Crystals of space group R3 that contain oxygen: calculated volume per atom and density

The following table summarises volume per atom and density for 13 crystals of space group R3 that contain oxygen. The values were computed in UPET at the PET-OMat-S level. Calculations of this kind do not show whether all of these crystals can be made, and some of them exist only on paper.

| crystal | volume per atom (Å³) | density (g/cm³) |
|---|---|---|
| MgZnSiGeO6 | 9.69 | 4.908 |
| Al2FeRuO6 | 9.87 | 5.161 |
| AlGa2InO6 | 10.42 | 6.010 |
| Ti2CoNiO6 | 10.46 | 4.909 |
| Li2TaOsO6 | 10.60 | 7.537 |
| CoNi2WO6 | 10.80 | 7.015 |
| Ti2MnNiO6 | 10.80 | 4.695 |
| ScGa2InO6 | 11.32 | 5.798 |
| Ti3InO6 | 11.39 | 5.168 |
| FeCuSn2O6 | 11.95 | 6.295 |
| Cd2SiSnO6 | 12.14 | 6.397 |
| BaCo2AsPO8 | 13.23 | 4.723 |
| Li2Sb2Te3O3 | 21.55 | 5.303 |

The volume per atom is largest for Li2Sb2Te3O3, with 21.55 Å³, and smallest for MgZnSiGeO6, with 9.69 Å³. For the crystals listed, the volume per atom shows no clear dependence on the density. Density is obtained as the mean atomic mass divided by the volume per atom. With mass in u and volume in Å³, the result is multiplied by 1.6605 to give g/cm³.